Overview of the calculated densities of states near the Fermi level of crystals of three elements

Listed below are the densities of states near the Fermi level of 7 crystals of three elements, as calculated with PBEsol using VASP 6.6.1. Prior to these calculations, all structures had been relaxed with PBE. The mean atomic mass is given for reference and is derived from the chemical formula alone.

| crystal | structure | DOS within 0.2 eV of the Fermi level (states/eV per atom) | mean atomic mass (u) |
|---|---|---|---|
| Co3RuN | C2 | 1.29 | 58.4 |
| CdRh2Pb3 | Fmm2 | 0.54 | 156.6 |
| ZrTi3N4 | C2/m | 0.42 | 36.4 |
| TiNb3N4 | P-6m2 | 0.35 | 47.8 |
| CuAgSn | I4/mmm | 0.34 | 96.7 |
| Nb3MoN4 | P-6m2 | 0.27 | 53.8 |
| ZrHfNi6 | P-6m2 | 0.27 | 77.7 |

Within this set, the densities of states near the Fermi level and mean atomic masses show no evident correlation.